**Crystals that contain silicon and their calculated band gap, shear modulus and bulk modulus**

The table below lists the band gap, shear modulus and bulk modulus of 15 crystals that contain silicon, all calculated with LDA in SIESTA. Calculations with LDA usually give band gaps that are smaller than measured.

| crystal | structure | band gap (eV) | shear modulus (GPa) | bulk modulus (GPa) |
|---|---|---|---|---|
| Si3N4 | I-43d | 3.87 | 151.4 | 262.5 |
| CoSi | P2_13 | 0.00 | 136.3 | 257.3 |
| MnSi | CsCl type | 0.00 | 119.9 | 251.9 |
| LiCoIrSi | F-43m | 0.00 | 121.1 | 224.0 |
| SiC | R-3m | 0.35 | 165.9 | 204.9 |
| ZnSiN2 | R3m | 0.99 | 96.6 | 199.8 |
| CoSi2 | I4/mmm | 0.00 | 84.9 | 199.2 |
| TiWSi2 | P-6m2 | 0.00 | 89.7 | 188.8 |
| CoSiGe | P4/nmm | 0.00 | 52.9 | 163.3 |
| SiPbC2 | R3m | 0.54 | 99.5 | 147.4 |
| SnSiO4 | F-43m | 2.78 | 17.7 | 107.8 |
| SiSn | rock salt | 0.00 | 26.2 | 73.6 |
| Mg4SiGe | P4/mmm | 0.15 | 48.5 | 59.0 |
| Mg8SiGe3 | Pm-3m | 0.22 | 48.3 | 58.8 |
| SiS2 | I-42d | 2.30 | 22.5 | 35.2 |

Of all the crystals in the table, Si3N4 shows the highest bulk modulus (262.5 GPa) and SiS2 the lowest (35.2 GPa). The shear modulus and the bulk modulus tend to rise together: where the shear modulus is higher, the bulk modulus is mostly higher too.

The tendency does not hold for every pair. SiPbC2 has the higher shear modulus (99.5 GPa against 84.9 GPa for CoSi2), yet its bulk modulus of 147.4 GPa is lower than that of CoSi2, at 199.2 GPa. Among the 3 crystals that contain germanium, the bulk modulus averages 93.7 GPa, whereas the others give a mean of 179.4 GPa.